## The maximum atomic spin moment and degree of spin polarisation near the Fermi level of crystals that contain nitrogen

This section turns to 19 crystals that contain nitrogen, whose maximum atomic spin moment and degree of spin polarisation near the Fermi level were computed with r2SCAN as implemented in VASP and are listed in the table that follows. Before these calculations were carried out, the crystal structures had been relaxed with a different method, PBEsol. Unlike the other columns, the mean atomic mass is not calculated but simply follows from the formula of each crystal.

```
crystal,structure,mean atomic mass (u),max. spin moment of an atom (μB),degree of spin polarisation (%)
Ta4Cr2N3,C2/m,96.65,2.13,47.39
TaCrWN3,P-6,76.47,2.46,71.76
InCo6BiN2,P4/mmm,70.54,1.22,61.10
Hf2TiCrN4,Pmm2,64.11,2.74,0.64
HfTiN2,P-6m2,63.59,0.62,23.77
Zr2CrN,P6_3/mmc,62.11,2.95,8.06
ZrHfCrN3,I4mm,60.62,3.04,5.99
ZrRuN2,P4/mmm,55.08,0.42,48.58
ScInCo6N2,P4/mmm,54.14,1.27,45.93
HfCr2N3,I4/mmm,54.08,2.82,10.08
HfTiCrN3,Imm2,53.40,2.69,23.69
Fe3GeN,Cmcm,50.83,2.16,47.33
Co4N,P-43m,49.95,1.38,63.39
Mn3NiN,P4/mmm,47.50,3.79,6.11
Fe4N,P-43m,47.48,2.42,60.99
Zr2VN3,Immm,45.90,1.94,30.31
ZrVN2,P-3m1,42.55,1.23,43.71
Ti4CrAlN2,P-6m2,37.31,2.90,13.69
Na5NiSN2,P4/mmm,25.97,0.59,100.00
```

The largest maximum atomic spin moment in the table is found for Mn3NiN, namely 3.79 μB, and the smallest for ZrRuN2, namely 0.42 μB. On the whole, crystals with a larger maximum atomic spin moment tend to have a lower degree of spin polarisation near the Fermi level, although the tendency is not without exceptions. TaCrWN3 runs against this tendency: its maximum atomic spin moment of 2.46 μB is larger than that of HfTiN2 (0.62 μB), yet its degree of spin polarisation near the Fermi level, 71.76 %, is higher than the 23.77 % found for HfTiN2. Another case runs against the trend. Although the maximum atomic spin moment of Fe4N is larger than that of ZrVN2 (2.42 μB versus 1.23 μB), the degree of spin polarisation near the Fermi level of Fe4N is higher, at 60.99 % compared with 43.71 %. Averaging the maximum atomic spin moment separately gives 2.72 μB for the 8 crystals that contain chromium and 1.55 μB for the rest of the table.